## Density, net spin moment per atom and mean nearest-neighbour distance of crystals of three elements

For 9 crystals of three elements I calculated the density, net spin moment per atom and mean nearest-neighbour distance with PBE, running the calculations in VASP 6.6.1. The table lists the results.

| crystal | density (g/cm³) | net moment per atom (μB) | mean nearest-neighbour distance (Å) |
|---|---|---|---|
| KCoF3 (P4/mmm) | 3.7 | 0.000 | 2.215 |
| Lu2Al3Fe (R-3m) | 7.3 | 0.318 | 2.805 |
| NbCrN2 (P3m1) | 6.0 | 0.352 | 1.937 |
| MnRuAs (P-62m) | 8.6 | 1.332 | 2.522 |
| CoNiPt (P2/m) | 13.7 | 0.941 | 2.547 |
| Na2VF6 (P-3m1) | 3.0 | 0.111 | 1.995 |
| MnNi6Se8 (Fm-3m) | 6.9 | 0.182 | 2.480 |
| Nd2Hf2O7 (Fd-3m) | 8.3 | 0.545 | 2.146 |
| Mn2AlGa2 (Cmmm) | 6.4 | 1.009 | 2.603 |

Most crystals with a higher density also come out with a larger net spin moment per atom. Against this tendency, the net spin moment per atom of Lu2Al3Fe (0.318 μB) is smaller than that of Mn2AlGa2 (1.009 μB), although Lu2Al3Fe has a higher density (7.3 g/cm³ against 6.4 g/cm³). In this table CoNiPt reaches the highest density, 13.7 g/cm³, while Na2VF6 has the lowest density, 3.0 g/cm³.